This table covers 8 crystals with the wurtzite structure. Their band gap and mean nearest-neighbour distance were calculated in VASP 6.6.1 at the optB86b-vdW level. No calculation is needed for the mean atomic mass, which the formula fixes.

\begin{tabular}{lrrr}
\hline
crystal & band gap (eV) & mean nearest-neighbour distance (Å) & mean atomic mass (u) \\
\hline
LiCl & 5.98 & 2.3638 & 21.2 \\
AlAs & 1.68 & 2.4697 & 51.0 \\
BAs & 1.14 & 2.0767 & 42.9 \\
BP & 1.06 & 1.9617 & 20.9 \\
SnC & 0.83 & 2.1892 & 65.4 \\
CdSe & 0.48 & 2.6603 & 95.7 \\
GaAs & 0.23 & 2.4684 & 72.3 \\
InAs & 0.00 & 2.6577 & 94.9 \\
\hline
\end{tabular}

Broadly, a higher mean atomic mass goes with a smaller band gap in this set. Compare AlAs and BP: AlAs has the higher mean atomic mass, 51.0 u against 20.9 u, yet its band gap of 1.68 eV is larger than the 1.06 eV found for BP.